The following values of band gap, ionisation energy and electron affinity were obtained from PBEsol+D3(BJ) calculations in Quantum ESPRESSO 7.5 for 6 films with (11-20) faces. The geometries used here come from a relaxation carried out beforehand with PBE.

| crystal | crystal structure | film | band gap (eV) | ionisation energy (eV) | electron affinity (eV) |
|---|---|---|---|---|---|
| CsNaCl2(11-20) | R-3m | 11.1 Å | 4.1 | 5.621 | 1.5 |
| CsMgCl3(11-20) | – | 7 Å, Cl at the surface | 4.8 | 6.781 | 2.0 |
| CsMgICl2(11-20) | – | 7 Å, I at the surface | 3.5 | 5.995 | 2.5 |
| CsMgHCl2(11-20) | – | 7 Å, H at the surface | 4.2 | 5.340 | 1.2 |
| Al5AsP4(11-20) | R3m | 7.9 Å | 1.3 | 5.663 | 4.4 |
| ZnCdSeS(11-20) | R3m | 8.2 Å | 1.6 | 5.883 | 4.2 |

The band gap ranges from 1.3 eV for Al5AsP4(11-20) to 4.8 eV for CsMgCl3(11-20). In most cases, the crystals with a larger electron affinity are those with a smaller band gap. The tendency does not hold for every pair. For CsMgCl3(11-20), the electron affinity is larger than for CsNaCl2(11-20) (2.0 eV and 1.5 eV), but the band gap is larger (4.8 eV and 4.1 eV). Among the crystals listed, 3 contain magnesium. Their mean band gap is 4.2 eV, compared with 2.3 eV for the rest.